**Band gaps of crystals that contain oxygen**

The band gaps given below for 9 crystals that contain oxygen were obtained from rev-vdW-DF2 calculations performed with Quantum ESPRESSO. We note that the mean atomic mass follows from the composition and was not computed.

```
crystal              mean atomic mass (u)  band gap (eV)
ZrO2 (fluorite)                        41            3.3
H2SeO4 (P2_12_12_1)                    21            3.2
WSi2GeO8 (I-42m)                       37            1.2
KInH2O2 (Amm2)                         31            1.2
MgGa2SiO6 (P-6m2)                      29            0.7
SrSnCO (P3m1)                          59            0.2
Cd3Sn5O8 (Fmm2)                        66            0.0
TlMo2BiO6 (Pmm2)                       70            0.0
ZnCuSn2O4 (P4mm)                       54            0.0
```

Taking the 3 entries that contain tin separately, we obtain a mean band gap of 0.1 eV, against 1.6 eV for the rest of the table. In most cases, a crystal whose mean atomic mass is higher has a band gap that is smaller. The trend does not hold for ZrO2 and MgGa2SiO6. The mean atomic mass is higher for ZrO2 (41 u) than for MgGa2SiO6 (29 u), but the band gap of ZrO2, 3.3 eV, is larger than the 0.7 eV of MgGa2SiO6.